Calculated lattice parameter a and maximum atomic spin moment for crystals of space group Pm-3m

What follows is a table of lattice parameter a and maximum atomic spin moment for 8 crystals of space group Pm-3m, computed with LDA in VASP 6.6.1.

| crystal | a (Å) | max. spin moment of an atom (μB) |
|---|---|---|
| Fe4C | 3.65 | 2.69 |
| Fe4N | 3.65 | 2.82 |
| Fe3NiC | 3.67 | 1.65 |
| Fe3NiO | 3.69 | 2.15 |
| Fe3RhN | 3.70 | 1.59 |
| LaCo3B | 3.94 | 0.26 |
| Fe4P | 4.00 | 3.14 |
| Fe4As | 4.21 | 3.16 |

The largest maximum atomic spin moment in the table belongs to Fe4As at 3.16 μB, and the smallest to LaCo3B at 0.26 μB. No clear trend links maximum atomic spin moment to lattice parameter a in this set. Each heavier member of the group gives a larger value of maximum atomic spin moment: Fe4N 2.82 μB, Fe4P 3.14 μB, Fe4As 3.16 μB.